We calculated mean nearest-neighbour distance and density for 16 crystals that contain germanium with PBEsol, using GPAW 26.7.0. The table gives the results. Mean atomic masses are taken from the formulas, not from the calculations.

```
crystal,mean nearest-neighbour distance (Å),density (g/cm³),mean atomic mass (u)
SiGe3Sn2N8 (C2),1.8453,5.819,42.53
In2GeS4 (I-4m2),2.5539,4.878,61.50
CsRbGe2I6 (P4/mmm),3.1704,4.638,112.50
Ta2Ge (CdI2 type),2.6347,13.540,144.84
PdPt7Si7Ge (Pm),2.4303,11.996,108.83
CsRbGe2Cl6 (Pm),2.5423,3.069,57.63
GeSn2C (R3m),2.3157,6.141,80.52
SiGeSn2O8 (R3m),1.7174,2.730,38.84
Ge4SnC (Cm),2.2677,5.623,70.21
Ti4InGeC2 (P-6m2),2.2919,6.046,50.37
GeSnO4 (P-4m2),1.9266,6.671,42.56
GeO2 (P4_12_12),1.7698,3.928,34.88
TiSiGe (C2/m),2.5136,5.542,49.53
RbGeBr3 (cubic perovskite),2.9400,4.126,79.56
TaGe (Pm),2.6736,12.073,126.79
MnFeGe4 (I422),2.5004,7.955,66.88
```

Where the mean nearest-neighbour distance is larger, the mean atomic mass is mostly higher as well. TiSiGe departs from this. Its mean nearest-neighbour distance is larger than that of Ge4SnC (2.5136 Å against 2.2677 Å), yet its mean atomic mass is lower (49.53 u against 70.21 u). A further deviation concerns In2GeS4 and PdPt7Si7Ge. Although In2GeS4 has the larger mean nearest-neighbour distance (2.5539 Å, compared with 2.4303 Å for PdPt7Si7Ge), its mean atomic mass is lower, at 61.50 u compared with 108.83 u for PdPt7Si7Ge.